# Computed defect formation energy and maximum gap near the Fermi level for point defects in crystals that contain carbon

The values in this table come from r2SCAN calculations in VASP 6.6.1 and cover the defect formation energy and maximum gap near the Fermi level of 7 point defects in crystals that contain carbon.

| crystal | crystal structure | defect | defect formation energy (eV) | max. gap near the Fermi level (eV) |
|---|---|---|---|---|
| SiC4 | R-3m | C-on-Si antisite, cell of 70 atoms | 1.762 | 1.5 |
| CaCN2 | R-3m | Ca interstitial, cell of 33 atoms | 2.243 | 1.8 |
| Si3SnC4 | P-43m | Si-on-C antisite, cell of 64 atoms | 3.313 | 1.3 |
| K2CO3 | C2/c | Cu interstitial, cell of 37 atoms | 4.155 | 1.5 |
| HfSi7C8 | Pm | Si-on-C antisite (site 2 of 8), cell of 32 atoms | 4.334 | 0.9 |
| SnC | zinc blende | C-on-Sn antisite, cell of 32 atoms | 5.537 | 0.6 |
| SiC | P6_3mc | Si interstitial, cell of 33 atoms | 10.527 | 0.5 |

Where the defect formation energy is higher, the maximum gap near the Fermi level is mostly smaller. The tendency does not hold between the Ca interstitial in CaCN2 and the C-on-Si antisite in SiC4: the defect formation energy is 2.243 eV for the Ca interstitial in CaCN2 and 1.762 eV for the C-on-Si antisite in SiC4, but the maximum gap near the Fermi level is 1.8 eV for the Ca interstitial in CaCN2 and 1.5 eV for the C-on-Si antisite in SiC4, so the Ca interstitial in CaCN2 has the larger maximum gap near the Fermi level. The Si interstitial in SiC marks the lower end of the maximum gap near the Fermi level values with 0.5 eV, and the Ca interstitial in CaCN2 the upper end with 1.8 eV. The defect energies refer to neutral defects, with atoms exchanged with the pure elements.